Calculations with HSEsol in VASP give the minimum direct gaps of the 11 crystals of four elements listed below. The structures used here come from an earlier relaxation with PBE. Mean atomic masses are given by the formula of each crystal and are not results of the calculations.

<table>
<tr><th>crystal</th><th>mean atomic mass (u)</th><th>minimum direct gap (eV)</th></tr>
<tr><td>Ag2SnPbI6 (P4/m)</td><td>130</td><td>1.450</td></tr>
<tr><td>Mg2Zn2SeS3 (P3m1)</td><td>44</td><td>2.759</td></tr>
<tr><td>Ca2ZrSnO6 (P4/mmm)</td><td>39</td><td>4.568</td></tr>
<tr><td>ZnCd2Te2S (P3m1)</td><td>96</td><td>0.610</td></tr>
<tr><td>Cu2ZnSnSe4 (I-42m)</td><td>78</td><td>0.406</td></tr>
<tr><td>SrTi2PbO6 (Pmm2)</td><td>49</td><td>4.213</td></tr>
<tr><td>SrCu2SnSe4 (Ama2)</td><td>81</td><td>1.238</td></tr>
<tr><td>Ba2SrTi3O9 (P3m1)</td><td>43</td><td>4.079</td></tr>
<tr><td>Ca3Ti2SnO9 (Cm)</td><td>32</td><td>4.593</td></tr>
<tr><td>CdHgSeS (P3m1)</td><td>106</td><td>0.561</td></tr>
<tr><td>YAlIn2N4 (P3m1)</td><td>50</td><td>1.611</td></tr>
</table>

Of all entries, Ca3Ti2SnO9 shows the largest minimum direct gap and Cu2ZnSnSe4 the smallest minimum direct gap. Crystals with a higher mean atomic mass mostly have a smaller minimum direct gap. Compare Ag2SnPbI6 with Cu2ZnSnSe4: a higher mean atomic mass for Ag2SnPbI6 (130 u against 78 u) comes with a larger minimum direct gap (1.450 eV against 0.406 eV). For the minimum direct gap, the mean is 4.363 eV over the 4 crystals that contain oxygen and 1.234 eV over all others.

Some of the crystals listed exist only on paper. The calculations do not tell which of them can be made.